**Calculated values of density of states near the Fermi level and outward shift of the neighbours for point defects in crystals that contain carbon**

This table gives the density of states near the Fermi level and outward shift of the neighbours of 7 point defects in crystals that contain carbon. All values were calculated with PBEsol using the unnamed code.

| crystal | crystal structure | defect | DOS within 0.4 eV of the Fermi level (states/eV per atom) | mean outward shift of neighbours (Å) |
|---|---|---|---|---|
| W2C | Pbcn | W vacancy, cell of 23 atoms | 0.4 | −0.068 |
| Nb4CN2 | I-4m2 | N vacancy (site 1 of 2), cell of 34 atoms | 0.5 | 0.037 |
| Hf2Ti3CN4 | R-3m | Hf-on-Ti antisite (site 1 of 2), cell of 40 atoms | 0.3 | 0.042 |
| Zr5Al2C3 | R-3m | C vacancy (site 1 of 2), cell of 29 atoms | 0.4 | 0.070 |
| Zr2CN | P4/mmm | Zr vacancy (next to 4 C and 2 N), cell of 31 atoms | 0.2 | 0.087 |
| SiGe2C | P3m1 | Ge vacancy (next to 1 C), cell of 31 atoms | 0.2 | 0.129 |
| Si5C3 | P3m1 | Si-on-C antisite (site 2 of 3), cell of 32 atoms | 0.1 | 0.278 |

In this set, the density of states near the Fermi level is highest for the N vacancy in Nb4CN2 and lowest for the Si-on-C antisite in Si5C3. Looking at the densities of states near the Fermi level and outward shifts of the neighbours together, a higher density of states near the Fermi level is mostly accompanied by a smaller outward shift of the neighbours. This does not hold for the N vacancy in Nb4CN2 and the W vacancy in W2C. Although the density of states near the Fermi level of the N vacancy in Nb4CN2 is higher (0.5 states/eV per atom compared with 0.4 states/eV per atom), its outward shift of the neighbours of 0.037 Å is larger than the −0.068 Å of the W vacancy in W2C.